Here you find 12 crystals that contain gallium with their band gap and formation energy, all calculated with PBE using Quantum ESPRESSO. I expect the band gaps from PBE to be smaller than measured, as is usually the case.

```
crystal	structure	band gap (eV)	formation energy (eV/atom)
Al2GaIn2Sb5	R3m	0.00	-0.13
Ga2InBP4	P3m1	0.00	-0.11
AlGa5P2N4	P3m1	0.00	-0.33
GaInN2	P-6m2	0.00	0.12
Sr2Ta2GaIr4	C2/m	0.00	-0.46
GaIn2S3	Immm	0.00	-0.41
Ga2In2As3P	C2	0.00	-0.29
GaIn4As5	Imm2	0.00	-0.25
Al3GaIn2P5N	P31m	0.64	-0.42
Zn6Al3GaO12	Pm	1.48	-1.92
Al2GaP3	I-4m2	1.65	-0.57
AlGa4In3O12	R3	1.91	-1.79
```

The highest formation energy in the table belongs to GaInN2 (0.12 eV/atom), the lowest to Zn6Al3GaO12 (-1.92 eV/atom). As a rule, where the formation energy is higher, the band gap is smaller. Compare Al3GaIn2P5N with Sr2Ta2GaIr4: with formation energy values of -0.42 eV/atom and -0.46 eV/atom, the formation energy of Al3GaIn2P5N is higher. Its band gap, however, is larger, at 0.64 eV against 0.00 eV. If I take only the 6 crystals that contain aluminium, the mean formation energy is -0.86 eV/atom. Without them it is -0.23 eV/atom.